### Point defects in crystals that contain germanium: outward shift of the neighbours, maximum shift of a host atom and density of states near the Fermi level

The following table collects calculated outward shift of the neighbours, maximum shift of a host atom and density of states near the Fermi level for 14 point defects in crystals that contain germanium. We obtain them with PBEsol in GPAW.

\begin{tabular}{lrrrrr}
\hline
crystal & crystal structure & defect & mean outward shift of neighbours (Å) & max. shift of a host atom (Å) & DOS within 0.4 eV of the Fermi level (states/eV per atom) \\
\hline
Al2Ga2PdGe & R3m & Ga-on-Al antisite (10-fold site), cell of 24 atoms & 0.0 & 0.03 & 0.33 \\
WSiGe & I4mm & W-on-Ge antisite, cell of 27 atoms & 0.0 & 0.06 & 0.33 \\
Si5Ge2C3 & Imm2 & Ge-on-Si antisite (site 3 of 3), cell of 30 atoms & 0.1 & 0.08 & 0.16 \\
Ge3Sn & R3m & Sn-on-Ge antisite (next to 3 Ge and 1 Sn), cell of 28 atoms & 0.1 & 0.13 & 0.08 \\
NiRuGe4 & R-3m & Ge-on-Ni antisite, cell of 24 atoms & 0.2 & 0.16 & 0.45 \\
HfNi2PdGe2 & P4mm & Ni-on-Hf antisite, cell of 24 atoms & -0.1 & 0.19 & 0.72 \\
YTiGe & P4/nmm & Y vacancy, cell of 23 atoms & 0.0 & 0.20 & 1.12 \\
Ge7C & R3m & C vacancy, −1.6\% biaxial strain in the (111) plane, cell of 31 atoms & -0.2 & 0.25 & 0.30 \\
Ge3C & P-6m2 & C vacancy, cell of 31 atoms & 0.2 & 0.30 & 0.20 \\
ZrTiGe2 & Pmma & Ge-on-Zr antisite, cell of 32 atoms & 0.0 & 0.31 & 0.59 \\
Si4GeSn3 & P-43m & Si vacancy, cell of 31 atoms & -0.3 & 0.36 & 0.22 \\
Si3Ge2C & P3m1 & Si vacancy (next to 4 Ge), cell of 23 atoms & -0.4 & 0.41 & 0.23 \\
SiGe2Sn & P3m1 & Ge vacancy (next to 1 Si and 3 Sn), cell of 31 atoms & -0.5 & 0.54 & 0.24 \\
Si2GeC & P3m1 & C-on-Ge antisite (site 1 of 2), cell of 32 atoms & -0.4 & 0.95 & 0.20 \\
\hline
\end{tabular}

We find no clear pattern between the density of states near the Fermi level and the maximum shift of a host atom in these crystals. The mean density of states near the Fermi level is 0.23 states/eV per atom among the 6 crystals that contain silicon, compared with 0.47 states/eV per atom among the others. The lowest density of states near the Fermi level belongs to the Sn-on-Ge antisite in Ge3Sn (0.08 states/eV per atom), the highest density of states near the Fermi level to the Y vacancy in YTiGe (1.12 states/eV per atom).